# Band gap, effective hole mass and volume per atom for a set of crystals of space group Pm

The following values of the band gap, effective hole mass and volume per atom refer to 10 crystals of space group Pm and were obtained from PBE calculations performed with VASP 6.6.1.

| crystal | band gap (eV) | hole mass (mₑ) | volume per atom (Å³) |
|---|---|---|---|
| LaLu2BiO6 | 3.106 | 1.78 | 14.78 |
| Ga3AlN4 | 2.217 | 0.56 | 11.48 |
| BaZn4Pb7S12 | 1.388 | 0.37 | 25.08 |
| Zn7HgSeS7 | 1.234 | 0.40 | 21.39 |
| Ga2InBN4 | 1.216 | 0.39 | 11.02 |
| GaAl3As4 | 1.049 | 0.21 | 23.60 |
| ZnSn5Se5S | 0.856 | 0.66 | 29.36 |
| Ga2BP3 | 0.742 | 0.24 | 17.48 |
| YAlGa3In3N8 | 0.625 | 0.33 | 13.98 |
| GaIn3P4 | 0.519 | 0.14 | 24.97 |

The largest effective hole mass in the table belongs to LaLu2BiO6 (1.78 mₑ), the smallest to GaIn3P4 (0.14 mₑ). In general, a larger effective hole mass goes together with a larger band gap in this set, although the relation is not strict. One departure from this pattern concerns ZnSn5Se5S and BaZn4Pb7S12. The effective hole mass of ZnSn5Se5S is larger (0.66 mₑ against 0.37 mₑ), while its band gap is smaller (0.856 eV against 1.388 eV). It is generally the case that PBE gives band gaps smaller than those measured.